For 15 crystals of space group R-3m that contain sulfur, the shear modulus, bulk modulus and Debye temperature were calculated with PBEsol, using the unnamed code. The results are collected in the table that follows. No calculation was needed for the mean atomic mass, which is fixed by the composition of each crystal.

| crystal | mean atomic mass (u) | shear modulus (GPa) | bulk modulus (GPa) | elastic Debye temperature (K) |
|---|---|---|---|---|
| Pb2SeS | 131 | 31 | 57 | 217.7 |
| SnPb6S7 | 113 | 33 | 60 | 238.3 |
| Sn8Te4SeS3 | 102 | 31 | 53 | 244.3 |
| Hf2Ni3S2 | 85 | 59 | 157 | 334.9 |
| CsLaS2 | 84 | 22 | 40 | 232.4 |
| Cd2SeS | 84 | 34 | 77 | 272.7 |
| Sn2TeS3 | 77 | 20 | 37 | 223.3 |
| Sn2SeS3 | 69 | 26 | 40 | 265.0 |
| GeSnS2 | 64 | 41 | 66 | 342.5 |
| Mg8Te3Se4S | 58 | 39 | 59 | 352.4 |
| Sc2SeS | 50 | 50 | 98 | 418.6 |
| Sc2AsS | 49 | 64 | 99 | 475.6 |
| Sc2GeS | 49 | 42 | 90 | 390.1 |
| KCrS2 | 39 | 37 | 62 | 413.6 |
| NaCrS2 | 35 | 39 | 65 | 437.4 |

Crystals with a higher mean atomic mass tend, on the whole, to have a lower Debye temperature. The tendency does not hold everywhere. For Sn8Te4SeS3, the mean atomic mass is 102 u, above the 77 u of Sn2TeS3, but the Debye temperature of Sn8Te4SeS3, 244.3 K, is higher than that of Sn2TeS3, 223.3 K. The comparison of Hf2Ni3S2 with Sn2SeS3 yields a further exception. Here Hf2Ni3S2 shows the higher mean atomic mass, 85 u against 69 u for Sn2SeS3, and still its Debye temperature is higher, namely 334.9 K rather than 265.0 K. Those 3 crystals that contain scandium average 428.1 K in Debye temperature, while the remaining ones average 297.9 K. The Debye temperature ranges from 217.7 K for Pb2SeS to 475.6 K for Sc2AsS.